## Defect formation energy, outward shift of the neighbours, maximum gap near the Fermi level and maximum shift of a host atom of point defects in crystals that contain scandium

Let us work through a set of 10 point defects in crystals that contain scandium. Their defect formation energy, outward shift of the neighbours, maximum gap near the Fermi level and maximum shift of a host atom were calculated with VASP at the PBEsol level and are listed below.

```
crystal    crystal structure                                              defect  defect formation energy (eV)  mean outward shift of neighbours (Å)  max. gap near the Fermi level (eV)  max. shift of a host atom (Å)
MgSc2S4               spinel                  Mg-on-S antisite, cell of 28 atoms                         3.892                                 0.568                               0.713                          1.938
Sc3AlGaN5               I4mm                        Ga vacancy, cell of 49 atoms                         3.825                                 0.220                               0.254                          0.260
Sc2ZnSiO6             P2_1/c                        Zn vacancy, cell of 39 atoms                         4.770                                 0.054                               4.404                          0.236
ScInO3              P6_3/mmc           O vacancy (4-fold site), cell of 29 atoms                         4.687                                 0.007                               1.163                          0.163
Y2Sc2InN5               C2/m  N vacancy (next to 2 Sc and 4 Y), cell of 29 atoms                         3.823                                 0.076                               0.774                          0.127
YSc2N3                  P2/m           N vacancy (site 3 of 4), cell of 23 atoms                         3.505                                 0.066                               0.319                          0.119
Sc5Al2N7                C2/m   Al-on-Sc antisite (site 3 of 3), cell of 42 atoms                         1.823                                −0.075                               0.393                          0.108
Sc4InN5                 R-3m           N vacancy (site 1 of 3), cell of 29 atoms                         3.638                                 0.099                               0.598                          0.102
YScAl2N4                P2/m   Sc-on-Al antisite (site 2 of 2), cell of 32 atoms                        −0.979                                 0.069                               0.424                          0.077
Sc2AlGaN4                I-4                 Ga-on-Al antisite, cell of 32 atoms                         1.750                                 0.051                               2.701                          0.052
```

Of all the crystals listed, the Mg-on-S antisite in MgSc2S4 has the largest maximum shift of a host atom, 1.938 Å, while the Ga-on-Al antisite in Sc2AlGaN4 has the smallest, 0.052 Å. In most rows, the maximum shift of a host atom is larger when the defect formation energy is higher. This is a tendency rather than a strict rule.

An exception appears with the Zn vacancy in Sc2ZnSiO6 and the Mg-on-S antisite in MgSc2S4. Although the Zn vacancy in Sc2ZnSiO6 has the higher defect formation energy (4.770 eV against 3.892 eV), its maximum shift of a host atom of 0.236 Å is smaller than the 1.938 Å of the Mg-on-S antisite in MgSc2S4. The mean maximum shift of a host atom is 0.121 Å for the 7 crystals that contain nitrogen and 0.779 Å for those that do not. The defect formation energy alone does not settle the maximum shift of a host atom. For the Mg-on-S antisite in MgSc2S4 and the N vacancy in Y2Sc2InN5, the defect formation energy is 3.892 eV and 3.823 eV, nearly equal, but the maximum shift of a host atom is 1.938 Å and 0.127 Å. These are neutral defects, and the energies count atoms as exchanged with the pure elements.